Poisson's ratio, formation energy and mean nearest-neighbour distance of crystals that contain mercury

Below are calculated values of the Poisson's ratio, formation energy and mean nearest-neighbour distance for 6 crystals that contain mercury, obtained with LDA in SIESTA. The mean atomic mass needs no calculation, as it follows from the formula alone.

| crystal | structure | Poisson's ratio | mean atomic mass (u) | formation energy (eV/atom) | mean nearest-neighbour distance (Å) |
|---|---|---|---|---|---|
| ZnCd2Hg2Se5 | Imm2 | 0.397 | 108.6 | -0.4007 | 2.571 |
| CdHgSeS | Ima2 | 0.396 | 106.0 | -0.4196 | 2.549 |
| CdHgTeSe | P3m1 | 0.391 | 129.9 | -0.2408 | 2.656 |
| Hg3Te2Se | I-4m2 | 0.385 | 156.0 | -0.1506 | 2.727 |
| ZnHgTeSe | P3m1 | 0.384 | 118.1 | -0.2127 | 2.563 |
| AlAgHg2Te4 | I-42m | 0.366 | 130.8 | -0.1936 | 2.683 |

The formation energy and the mean atomic mass broadly rise together: a higher formation energy usually comes with a higher mean atomic mass. ZnHgTeSe and CdHgTeSe run against this tendency. Although the formation energy of ZnHgTeSe is higher, -0.2127 eV/atom as against -0.2408 eV/atom, its mean atomic mass (118.1 u) is lower than that of CdHgTeSe (129.9 u). The 3 crystals that contain cadmium have a mean formation energy of -0.3537 eV/atom, compared with -0.1856 eV/atom for the others.